Listed below are 9 crystals of space group Fmm2 that contain aluminium together with their band gap, mean nearest-neighbour distance and density, as calculated in VASP at the PBE level. We include the mean atomic mass for comparison, but it is derived from the formula rather than from the calculations.

```
crystal      band gap (eV)  mean atomic mass (u)  mean nearest-neighbour distance (Å)  density (g/cm³)
Al2Ga2PN3            1.094                  33.3                                 1.99            4.185
AlGaIn2P4            1.226                  56.3                                 2.43            3.985
TiTaAl9Ni            0.000                  44.2                                 2.69            4.708
AlIn3Bi2Sb2          0.000                 129.1                                 2.96            7.230
Al2Ga2P3N            1.114                  37.5                                 2.13            3.478
HfTiTaAl9            0.000                  54.2                                 2.72            5.485
AlIn3As2P2           0.451                  72.9                                 2.50            4.599
Al3InAs2P2           1.322                  50.9                                 2.44            3.612
TiTaAl9Mo            0.000                  47.3                                 2.69            5.032
```

The mean band gap is 1.041 eV among the 5 crystals that contain phosphorus and 0.000 eV among those that do not. As a general trend, a crystal with a higher density tends to have a smaller band gap. Compare AlGaIn2P4 with Al2Ga2P3N. The density is 3.985 g/cm³ for AlGaIn2P4 and 3.478 g/cm³ for Al2Ga2P3N, so AlGaIn2P4 has the higher density, but its band gap is larger: 1.226 eV against 1.114 eV.

These results do not tell us which of the crystals can be made. Some of them exist only on paper.